This section collects the density, volume per atom and bulk modulus of 11 crystals that contain antimony. Every value was obtained from PBE+D3(BJ) calculations carried out in SIESTA 5.4.2.

```
crystal,structure,density (g/cm³),volume per atom (Å³),bulk modulus (GPa)
Ba2InSbO6,P4/mmm,6.716,15.013,119
Al4Sb3As,P-43m,4.093,27.793,58
Ga2SbAs,P-4m2,5.318,26.237,57
Ga2InSbAs2,P3m1,5.317,27.373,53
GaIn4Sb3P2,R3m,5.258,30.196,51
In2SbP,P-4m2,5.224,30.387,51
AlGa3In2Sb6,P3m1,5.271,31.408,47
BiSbSe3,R3m,6.791,27.761,46
GaInSb2,P-4m2,5.486,32.393,45
InSb,zinc blende,5.529,35.526,44
CsHgSb,P6_3/mmc,6.525,38.618,25
```

The volume per atom and the bulk modulus broadly move in opposite directions. Where the volume per atom is larger, the bulk modulus is usually lower. A counterexample is provided by In2SbP, whose volume per atom of 30.387 Å³ is larger than the 27.761 Å³ of BiSbSe3, while its bulk modulus of 51 GPa is higher than that of BiSbSe3, which is 46 GPa. At 119 GPa, the bulk modulus of Ba2InSbO6 is highest among these crystals, and at 25 GPa, that of CsHgSb is lowest.